On the density and volume per atom of crystals of space group P3m1

Here we turn to 11 crystals of space group P3m1. Their density and volume per atom, as listed in the table, come from calculations with PET-OMAD-S+D3(BJ) performed in UPET 0.3.1. The column for mean atomic mass stands apart from the others, being derived from the formula rather than calculated.

<table>
<tr><th>crystal</th><th>mean atomic mass (u)</th><th>density (g/cm³)</th><th>volume per atom (Å³)</th></tr>
<tr><td>W2Te3Se</td><td>138.2</td><td>10.47</td><td>21.9</td></tr>
<tr><td>W2Se3S</td><td>106.1</td><td>9.67</td><td>18.2</td></tr>
<tr><td>W2Mo2TeS7</td><td>76.0</td><td>7.35</td><td>17.2</td></tr>
<tr><td>Al5In3N8</td><td>37.0</td><td>5.09</td><td>12.1</td></tr>
<tr><td>Al2InSb3</td><td>89.0</td><td>4.96</td><td>29.8</td></tr>
<tr><td>MgZnO2</td><td>30.4</td><td>4.35</td><td>11.6</td></tr>
<tr><td>ZnS</td><td>48.7</td><td>4.33</td><td>18.7</td></tr>
<tr><td>Sc2AlGaN4</td><td>30.3</td><td>4.11</td><td>12.2</td></tr>
<tr><td>ZrMoTeO8</td><td>40.3</td><td>4.04</td><td>16.5</td></tr>
<tr><td>Mg3Te2S</td><td>60.0</td><td>3.52</td><td>28.3</td></tr>
<tr><td>AlB2P3</td><td>23.6</td><td>2.83</td><td>13.8</td></tr>
</table>

A larger volume per atom generally goes along with a higher mean atomic mass in this table. Counter to this trend, the volume per atom of Mg3Te2S (28.3 Å³) is larger than that of W2Se3S (18.2 Å³), and yet the mean atomic mass of Mg3Te2S (60.0 u) is lower than that of W2Se3S (106.1 u). Another departure concerns Al2InSb3, whose volume per atom of 29.8 Å³ is larger than the 21.9 Å³ of W2Te3Se. Even so, the mean atomic mass of Al2InSb3 (89.0 u) is lower than that of W2Te3Se (138.2 u). Of the crystals listed, Al2InSb3 has the largest volume per atom, at 29.8 Å³, and MgZnO2 the smallest, at 11.6 Å³.